What we had here were 8 sheets that contain tantalum, and for each of them we calculated the work function and mean nearest-neighbour distance with r2SCAN+D3(BJ), using VASP 6.6.1.

| crystal | form | work function (eV) | mean nearest-neighbour distance (Å) |
|---|---|---|---|
| TaS2 | parallel, S over a deeper S | 5.129 | 2.4661 |
| TaPtTe5 | 2 layers | 4.830 | 2.7219 |
| TaSn3Se8 | 2 layers | 5.573 | 2.6272 |
| HfTaTe2S2 | single layer | 4.637 | 2.5962 |
| HfTaTe4 | 2 layers | 4.561 | 2.8187 |
| TaWS4 | 2 layers | 6.002 | 2.4212 |
| TaSe2 | single layer | 4.729 | 2.5945 |
| TaMoSe2S2 | 2 layers | 5.627 | 2.4653 |

As a tendency rather than a strict rule, the crystals with the larger work functions had the smaller mean nearest-neighbour distances. One exception was TaPtTe5 against HfTaTe2S2. TaPtTe5 had the larger work function (4.830 eV against 4.637 eV), yet its mean nearest-neighbour distance was larger, 2.7219 Å against 2.5962 Å. We saw the same thing again with TaSn3Se8 and TaSe2. Of the two, TaSn3Se8 had the larger work function (5.573 eV versus 4.729 eV), and still it had the larger mean nearest-neighbour distance, 2.6272 Å versus 2.5945 Å. For mean nearest-neighbour distance, the range ran from 2.4212 Å for TaWS4 up to 2.8187 Å for HfTaTe4.